Below are work function and density of states near the Fermi level of 13 films with (100) faces, all computed with r2SCAN in VASP. Structures were relaxed beforehand with PBEsol.

```json
[
  {"crystal": "CaSi(100)", "crystal structure": "Cmcm", "film": "9.0 Å", "work function (eV)": 3.6, "DOS within 0.2 eV of the Fermi level (states/eV per atom)": 0.483},
  {"crystal": "Ti2SiGe(100)", "crystal structure": "C2/m", "film": "4.3 Å", "work function (eV)": 3.6, "DOS within 0.2 eV of the Fermi level (states/eV per atom)": 0.431},
  {"crystal": "Zr4ZnPt(100)", "crystal structure": "C2/m", "film": "5.4 Å", "work function (eV)": 3.7, "DOS within 0.2 eV of the Fermi level (states/eV per atom)": 1.279},
  {"crystal": "LaAl3Cu(100)", "crystal structure": "I4mm", "film": "6.4 Å", "work function (eV)": 3.8, "DOS within 0.2 eV of the Fermi level (states/eV per atom)": 0.587},
  {"crystal": "YCo2Ge2(100)", "crystal structure": "I4/mmm", "film": "5.9 Å", "work function (eV)": 4.2, "DOS within 0.2 eV of the Fermi level (states/eV per atom)": 0.796},
  {"crystal": "ZrAl3(100)", "crystal structure": "I4/mmm", "film": "10.0 Å", "work function (eV)": 4.3, "DOS within 0.2 eV of the Fermi level (states/eV per atom)": 0.389},
  {"crystal": "NiPdGe(100)", "crystal structure": "Pmn2_1", "film": "3.9 Å", "work function (eV)": 4.7, "DOS within 0.2 eV of the Fermi level (states/eV per atom)": 0.829},
  {"crystal": "NiSi(100)", "crystal structure": "Pmmn", "film": "10.4 Å", "work function (eV)": 4.7, "DOS within 0.2 eV of the Fermi level (states/eV per atom)": 0.364},
  {"crystal": "PtRu3(100)", "crystal structure": "Imm2", "film": "5.4 Å", "work function (eV)": 4.7, "DOS within 0.2 eV of the Fermi level (states/eV per atom)": 1.430},
  {"crystal": "In2BAsP2(100)", "crystal structure": "I-4m2", "film": "5.7 Å", "work function (eV)": 4.8, "DOS within 0.2 eV of the Fermi level (states/eV per atom)": 0.163},
  {"crystal": "NiAs2(100)", "crystal structure": "Pnnm", "film": "4.7 Å", "work function (eV)": 4.9, "DOS within 0.2 eV of the Fermi level (states/eV per atom)": 0.574},
  {"crystal": "PdPtSi(100)", "crystal structure": "I-4m2", "film": "6.1 Å", "work function (eV)": 4.9, "DOS within 0.2 eV of the Fermi level (states/eV per atom)": 0.213},
  {"crystal": "IrO2(100)", "crystal structure": "–", "film": "9 Å, O at the surface", "work function (eV)": 6.5, "DOS within 0.2 eV of the Fermi level (states/eV per atom)": 0.691}
]
```

The work function does not follow the density of states near the Fermi level in any clear way.